## Sheets that contain molybdenum and their calculated mean nearest-neighbour distance and minimum direct gap

The table below lists the mean nearest-neighbour distance and minimum direct gap of 6 sheets that contain molybdenum, all of which were calculated with PBE in SIESTA 5.4.2.

```
crystal	mean nearest-neighbour distance (Å)	minimum direct gap (eV)
MoSe2	2.5687	1.423
WMoTe4	2.7649	1.017
WMoSe4	2.5715	1.470
MoTeSe	2.6427	1.226
Mo2Se3S	2.4937	1.461
WMoTeSe3	2.6016	1.372
```

In most cases, the crystals whose minimum direct gap is larger are those whose mean nearest-neighbour distance is smaller. The comparison between WMoSe4 and MoSe2 runs the other way. Although the minimum direct gap of WMoSe4 is larger, at 1.470 eV against 1.423 eV, its mean nearest-neighbour distance is larger, at 2.5715 Å against 2.5687 Å. The mean nearest-neighbour distance ranges from 2.4937 Å for Mo2Se3S up to 2.7649 Å for WMoTe4.